Debye temperature, Poisson's ratio and volume per atom across crystals that contain niobium

Using PET-MAD-S 1.6 as implemented in UPET, we obtain the Debye temperature, Poisson's ratio and volume per atom of 10 crystals that contain niobium, shown in the table.

| crystal | structure | elastic Debye temperature (K) | Poisson's ratio | volume per atom (Å³) |
|---|---|---|---|---|
| Ta3NbC2 | C2/m | 389 | 0.312 | 13.89 |
| Ti2TaNbSi8 | Pm | 556 | 0.222 | 14.38 |
| NbWCO | Pmma | 409 | 0.342 | 11.15 |
| ZrNb3WC5 | R3m | 619 | 0.262 | 11.41 |
| Ta2NbN3 | P-6m2 | 618 | 0.184 | 10.78 |
| TaNbN | P31m | 403 | 0.313 | 13.43 |
| Nb2RuMo | P4/mmm | 378 | 0.303 | 16.34 |
| Zr3Nb5Si8 | Pm | 537 | 0.240 | 16.05 |
| ZrTa2NbSi2 | Fmm2 | 412 | 0.238 | 16.80 |
| Nb2AsP | P1 | 465 | 0.258 | 16.76 |

With 619 K, ZrNb3WC5 tops the table in Debye temperature, and Nb2RuMo comes last with 378 K. The Poisson's ratio and the Debye temperature run in opposite directions, with a higher Poisson's ratio generally going with a lower Debye temperature. NbWCO departs from this trend: its Poisson's ratio is higher than that of Nb2RuMo (0.342 against 0.303), yet its Debye temperature is higher (409 K against 378 K). Zr3Nb5Si8 and ZrTa2NbSi2 have nearly the same Poisson's ratio (0.240 and 0.238), but their Debye temperature differs clearly (537 K against 412 K).